# Formation energy, density, bulk modulus and mean nearest-neighbour distance across crystals of three elements

Below are the formation energy, density, bulk modulus and mean nearest-neighbour distance of 12 crystals of three elements, all computed with LDA using VASP.

| crystal | formation energy (eV/atom) | density (g/cm³) | bulk modulus (GPa) | mean nearest-neighbour distance (Å) |
|---|---|---|---|---|
| Mg4Te3Se (P-43m) | -0.9275 | 3.793 | 41.48 | 2.648 |
| Zn3TeS2 (P3m1) | -0.6548 | 5.034 | 71.01 | 2.341 |
| Cd6SeS5 (P3m1) | -0.6479 | 5.145 | 66.19 | 2.508 |
| MgSnN2 (R3m) | -0.5202 | 5.176 | 130.48 | 2.031 |
| In4Sb3P (P-43m) | -0.0871 | 5.670 | 51.00 | 2.660 |
| YAgSe2 (P3m1) | -1.1967 | 6.016 | 70.01 | 2.614 |
| B6Sb5As (P3m1) | 0.3456 | 6.117 | 114.86 | 2.199 |
| LiBiF4 (R-3m) | -2.6696 | 6.335 | 58.24 | 2.150 |
| GaInN2 (P3m1) | -0.4254 | 6.754 | 166.16 | 1.993 |
| Fe3RhN (Pm-3m) | -0.2029 | 9.313 | 207.36 | 2.004 |
| PtMoSi (half-Heusler) | 0.0471 | 10.630 | 215.31 | 2.530 |
| Ta2VN3 (P-6) | -1.4605 | 12.174 | 322.88 | 2.037 |

The highest density belongs to Ta2VN3 at 12.174 g/cm³, the lowest density to Mg4Te3Se at 3.793 g/cm³. Bulk modulus and density mostly rise together: a higher bulk modulus usually means a higher density. MgSnN2 goes against this: its bulk modulus is higher than that of LiBiF4 (130.48 GPa against 58.24 GPa), yet its density is lower (5.176 g/cm³ against 6.335 g/cm³). Averaged over the 3 crystals that contain selenium, the density is 4.985 g/cm³. For the others it is 7.467 g/cm³.